Calculated band gaps of crystals that contain barium

Calculations with SCAN in VASP 6.6.1 give the band gaps of the 9 crystals that contain barium listed in the table below. The structures used here are not relaxed with the present method but had been relaxed earlier with LDA. The mean atomic mass needs no calculation of this kind, since the formula determines it.

```
crystal               structure  band gap (eV)  mean atomic mass (u)
Ba6SnPbO2                P4/mmm           0.00                   118
Ba6PtSnO2                P4/mmm           0.00                   117
Ba6ZrSnO2                P4/mmm           0.00                   107
BaZr2PbO6                P4/mmm           3.77                    62
BaNbO3         cubic perovskite           0.00                    56
Ba2CaZr4PbO12            I4/mmm           3.99                    54
BaCaSn2O6                P4/mmm           2.31                    51
BaCO3                      Pnma           4.95                    39
BaCO3                       R32           4.81                    39
```

It is useful to split the table. The 4 crystals that contain tin average 0.58 eV in band gap, while the others average 3.50 eV. As a broad tendency, the crystals with the higher mean atomic mass are those with the smaller band gap, but the tendency admits exceptions. The tendency does not hold for BaZr2PbO6 and BaNbO3. Here the crystal with the higher mean atomic mass, BaZr2PbO6 (62 u against 56 u), has the larger band gap: 3.77 eV against 0.00 eV.